**Computed bulk modulus, maximum zone-centre phonon frequency without LO shift and volume per atom of selected crystals that contain oxygen**

This table covers 14 crystals that contain oxygen. For each of them it gives the bulk modulus, maximum zone-centre phonon frequency without LO shift and volume per atom. The values come from SevenNet-l3i5 calculations run in SevenNet 0.13.0.

```
crystal,structure,bulk modulus (GPa),"max. phonon at Γ, no LO shift (cm⁻¹)",volume per atom (Å³)
TaNbAl2O8,I-4,220.9,779.10,9.934
TiMnO4,Cmmm,216.2,755.17,10.315
MgAl4CdO8,F-43m,183.2,810.25,10.357
AlFeN2O8,C2,57.7,1034.52,10.948
NbRu3O8,Cmmm,250.0,676.46,11.187
MgIn2GeO6,R3,143.3,625.46,11.510
La2AlFeO6,Fm-3m,103.1,683.62,11.564
YTiTa2O8,C2,118.9,751.41,11.919
GdAlGa2O6,Cm,125.4,765.78,12.315
MgCd3Sn2O8,Pm,135.1,584.11,12.762
Ba3TaRu2O9,P4/mmm,147.2,638.48,13.735
Sb4PClO4,C2/m,42.5,492.81,17.833
La2YAg3O6,C2/m,97.7,576.88,18.882
BaSnO2,P2_1/c,42.5,486.02,20.606
```

Crystals with a larger volume per atom mostly have a lower bulk modulus. An exception appears with Ba3TaRu2O9 and AlFeN2O8. With 13.735 Å³, Ba3TaRu2O9 has the larger volume per atom, while AlFeN2O8 has 10.948 Å³. The bulk modulus of Ba3TaRu2O9, 147.2 GPa, is higher than the 57.7 GPa of AlFeN2O8.